## Formation energy, volume per atom and maximum atomic spin moment of crystals of space group P4/n, calculated values

I calculated the formation energy, volume per atom and maximum atomic spin moment of 8 crystals of space group P4/n with PBE+U in VASP. The results are in the table. The mean atomic mass in the table is not a calculated result. It follows from the formula.

| crystal | formation energy (eV/atom) | mean atomic mass (u) | volume per atom (Å³) | max. spin moment of an atom (μB) |
|---|---|---|---|---|
| CsMnF4 | -2.97 | 44.0 | 17.8 | 3.9 |
| CsKMn2F8 | -2.96 | 36.2 | 16.4 | 3.9 |
| CaV4O9 | -2.64 | 27.7 | 13.2 | 1.1 |
| Eu5Br8Cl2 | -2.54 | 98.0 | 31.6 | 6.7 |
| CsNiF4 | -2.35 | 44.6 | 16.4 | 1.2 |
| CrMoO5 | -1.93 | 32.6 | 12.7 | 2.5 |
| FeReO5 | -1.81 | 46.0 | 14.2 | 4.2 |
| MgMn4O9 | -1.75 | 27.7 | 10.1 | 3.8 |

Crystals with a larger maximum atomic spin moment mostly have a higher mean atomic mass as well, though not without exceptions. Compare CsKMn2F8 with CsNiF4: maximum atomic spin moment 3.9 μB against 1.2 μB, mean atomic mass 36.2 u against 44.6 u. The maximum atomic spin moment of CsKMn2F8 is larger, and still its mean atomic mass is lower. The maximum atomic spin moment ranges from 1.1 μB for CaV4O9 to 6.7 μB for Eu5Br8Cl2.